## Computed ionisation energy and electron affinity for films with (11-20) faces

The table lists 6 films with (11-20) faces with their ionisation energy and electron affinity. All values come from LDA calculations run in GPAW.

| crystal | crystal structure | film | ionisation energy (eV) | electron affinity (eV) |
|---|---|---|---|---|
| ZnTe(11-20) | wurtzite | 4.2 Å | 5.77 | 3.109 |
| BiSb(11-20) | R3m | 8.8 Å | 4.51 | 4.435 |
| ScNbCo2Sb2(11-20) | R3m | 4.2 Å | 4.25 | 4.119 |
| SiGe2Sn(11-20) | P3m1 | 4.1 Å, H-capped | 5.58 | 3.098 |
| Cd3Te2Se(11-20) | P3m1 | 4.5 Å | 5.59 | 3.731 |
| BaCa2Sb2(11-20) | P-3m1 | 10.2 Å | 3.96 | 2.810 |

For these crystals, the ionisation energy and the electron affinity show no clear link. ZnTe(11-20) has the highest ionisation energy here, 5.77 eV. BaCa2Sb2(11-20) has the lowest, 3.96 eV. 3 of the crystals contain antimony. Their average ionisation energy comes to 4.24 eV. The other crystals average 5.65 eV.